For 10 point defects in crystals that contain molybdenum, the distance to the site's neighbours and change in volume per atom were calculated with r2SCAN+rVV10, using the unnamed code, and are given below.

```
crystal,crystal structure,defect,mean distance to neighbours (Å),change in volume (%)
ZrMoSe4,P-6m2,"Te-doped, cell of 24 atoms",2.872,1.7
Mo3Te4,R-3,"Mn-doped, cell of 28 atoms",2.657,-1.2
VReMo2Te8,Pmm2,12.5% Br,2.643,-1.1
InMo3Se3,P6_3/m,8.33% Cl,2.634,-0.3
MoS2,P6_3/mmc,"Na-doped, cell of 54 atoms",2.578,0.9
MoTeS,R3m,14.3% As,2.539,-0.7
WMo3Te5S3,Cm,"Cl-doped, cell of 24 atoms",2.498,0.4
NbMoN2,P-6m2,"Mn-doped, cell of 36 atoms",2.237,0.0
MoO3,P2_1/m,4.17% F,2.042,-0.3
WMoSe4,P-6m2,"N-doped, cell of 24 atoms",1.987,-1.4
```

The change in volume per atom ranged from −1.4 % for N-doped WMoSe4 to 1.7 % for Te-doped ZrMoSe4. The distance to the site's neighbours and the change in volume per atom appeared unrelated across the table.